Listed here are 10 crystals of space group P6_3/mmc that contain germanium together with their maximum lasting d-shell moment and maximum instantaneous d-shell moment. The values were computed with PBEsol+DMFT in w2dynamics 1.1.5 on the bands of Quantum ESPRESSO 7.5. Before these calculations, the structures were relaxed with r2SCAN, which is not the method used here. The DMFT results are for the paramagnetic state at 600 K. Mean atomic masses follow from the formulas alone and are not part of the computed results.

| crystal | max. lasting moment of a d shell (μB) | mean atomic mass (u) | max. instantaneous moment of a d shell (μB) |
|---|---|---|---|
| Ti3GeC2 | 0.058 | 40.04 | 1.5 |
| Ti2GeC | 0.047 | 45.09 | 1.6 |
| V2GeC | 0.142 | 46.63 | 1.8 |
| Cr3Ge | 0.317 | 57.15 | 2.0 |
| Mn3Ge | 3.104 | 59.36 | 3.4 |
| Fe3Ge | 1.586 | 60.04 | 2.2 |
| CrCoGe | 2.932 | 61.19 | 3.3 |
| MnCoGe | 3.142 | 62.17 | 3.4 |
| Ni3Ge | 0.078 | 62.18 | 1.0 |
| Mo3Ge | 0.070 | 90.12 | 1.7 |

The maximum lasting d-shell moment ranges from 0.047 μB for Ti2GeC to 3.142 μB for MnCoGe. In general, the maximum lasting d-shell moment is larger where the maximum instantaneous d-shell moment is larger.

One departure from this concerns Ti2GeC and Ni3Ge. Although the maximum instantaneous d-shell moment of Ti2GeC is larger, at 1.6 μB against 1.0 μB, its maximum lasting d-shell moment is smaller, at 0.047 μB against 0.078 μB. For the 3 entries that contain carbon, the mean maximum lasting d-shell moment comes to 0.082 μB. The rest of the table averages 1.604 μB.